Calculations with VASP at the PBE+D3(BJ) level have now been completed for 17 crystals that contain aluminium, and the table gives their formation energy and mean nearest-neighbour distance. Unlike the other columns, the mean atomic mass comes from the formula and not from the calculations.

```
crystal,structure,formation energy (eV/atom),mean nearest-neighbour distance (Å),mean atomic mass (u)
MgAl2SnO6,P-3m1,-2.48,1.890,29.30
AlB5N6,Amm2,-1.03,1.475,13.76
AlB7N8,Imm2,-1.02,1.477,13.42
Al3GaC2O2,Pm,-0.98,1.921,25.84
AlCuBr4,Cmmm,-0.90,2.515,68.36
LaAlGe,I4_1md,-0.74,2.729,79.51
Al2In4Se3S3,Cm,-0.58,2.549,70.53
TiAlPd4I2,Imm2,-0.53,2.649,94.29
Al4In4Te2Se3S3,P3m1,-0.50,2.558,72.22
Al3In3As2N4,P3m1,-0.49,2.161,52.61
Al3As2P,I-4m2,-0.47,2.413,43.63
Al3Ga3Sb2N4,Amm2,-0.22,2.060,49.14
Al2In3B3N8,Pmm2,-0.18,1.676,33.93
AlP3N4,Imm2,-0.01,1.735,21.99
AlAgSi,P4/nmm,0.15,2.515,54.31
AlIn7P8,P-6m2,0.28,2.399,67.41
AlB5Sb6,P-6m2,0.97,2.303,67.63
```

Ranked by formation energy, AlB5Sb6 stands at the top with 0.97 eV/atom and MgAl2SnO6 at the bottom with −2.48 eV/atom. No clear connection between formation energy and mean atomic mass appears in these results.